### Calculated distance to the site's neighbours and gap between filled and empty levels of bromine-doped crystals that contain chlorine

Each row of the table is one of 6 bromine-doped crystals that contain chlorine. The columns give the distance to the site's neighbours and gap between filled and empty levels. All entries were obtained with PBE in GPAW 26.7.0.

| crystal | crystal structure | defect | mean distance to neighbours (Å) | gap between filled and empty levels (eV) |
|---|---|---|---|---|
| LiCl | wurtzite | Br-doped, cell of 48 atoms | 2.5250 | 5.7 |
| Mg2ZnCl6 | – | Br-doped, sheet, cell of 27 atoms | 2.6361 | 4.5 |
| NaScCl4 | Pbcn | Br-doped, cell of 24 atoms | 2.5658 | 3.5 |
| CsRbCl2O6 | R3m | Br-doped, cell of 30 atoms | 1.7031 | 4.6 |
| Sn2SbCl | R-3m | Br-doped, cell of 28 atoms | 3.2563 | 0.0 |
| NaBiCl2F2 | P4mm | Br-doped, cell of 24 atoms | 3.1918 | 2.6 |

- The table shows a tendency. A larger gap between filled and empty levels usually comes with a smaller distance to the site's neighbours.
- Br-doped LiCl does not fit this pattern when set beside Br-doped CsRbCl2O6. Its gap between filled and empty levels is larger, 5.7 eV against 4.6 eV. Its distance to the site's neighbours is larger, 2.5250 Å against 1.7031 Å.
- No crystal in the table exceeds the gap between filled and empty levels of Br-doped LiCl, which is 5.7 eV. None falls below that of Br-doped Sn2SbCl, which is 0.0 eV.